# Calculated maximum gap near the Fermi level and change in volume per atom for point defects in crystals that contain carbon

For 7 point defects in crystals that contain carbon, the maximum gap near the Fermi level and change in volume per atom given here were computed with LDA, using GPAW 26.7.0.

| crystal | crystal structure | defect | max. gap near the Fermi level (eV) | change in volume (%) |
|---|---|---|---|---|
| Al4CO4 | Cmc2_1 | 12.5% S | 1.8 | 4.8 |
| Zr3Si5C8 | P-4 | Sb-doped, cell of 32 atoms | 0.3 | 2.3 |
| TiGeC2 | P6_3mc | In-doped, cell of 32 atoms | 0.7 | 1.9 |
| C | R-3m | 3.12% B | 0.2 | 1.2 |
| GeC7 | P-43m | Si-doped, cell of 64 atoms | 2.4 | -0.5 |
| SiC | P6_3mc | 6.25% N | 1.7 | -0.5 |
| Si4SnC5 | Cm | N-doped, cell of 30 atoms | 0.9 | -0.6 |

Across these crystals, knowing the maximum gap near the Fermi level says little about the change in volume per atom. At 2.4 eV, the maximum gap near the Fermi level of Si-doped GeC7 is the largest listed, whereas that of C with 3.12% B, at 0.2 eV, is the smallest.